# Table of mean nearest-neighbour distance, minimum direct gap and density for crystals of two elements

All values in the table come from r2SCAN calculations in VASP 6.6.1, and they cover the mean nearest-neighbour distance, minimum direct gap and density of 11 crystals of two elements.

| crystal | mean nearest-neighbour distance (Å) | minimum direct gap (eV) | density (g/cm³) |
|---|---|---|---|
| RuO2 (fluorite) | 2.080 | 1.380 | 7.98 |
| Al4C3 (R-3m) | 1.961 | 2.383 | 2.99 |
| SiGe5 (P3m1) | 2.426 | 0.665 | 4.85 |
| CaTe (NiAs type) | 3.207 | 2.378 | 4.23 |
| LiN3 (R-3m) | 1.439 | 4.549 | 1.88 |
| Si4Ge (R3m) | 2.362 | 1.608 | 2.98 |
| Al2O3 (R-3) | 1.846 | 6.951 | 3.80 |
| Ca2Pb (antifluorite) | 3.290 | 0.997 | 4.35 |
| GeO2 (P4_32_12) | 1.764 | 3.941 | 3.93 |
| SrS (rock salt) | 3.024 | 3.385 | 3.59 |
| BeF2 (P6_222) | 1.545 | 9.013 | 2.14 |

The largest mean nearest-neighbour distance belongs to Ca2Pb (3.290 Å), while LiN3 has the smallest (1.439 Å). Broadly speaking, a crystal with a larger mean nearest-neighbour distance has a smaller minimum direct gap, but the pattern is not strict. SrS doesn't follow this. Its mean nearest-neighbour distance is larger than that of RuO2 (3.024 Å against 2.080 Å), yet its minimum direct gap, 3.385 eV, is larger than the 1.380 eV of RuO2.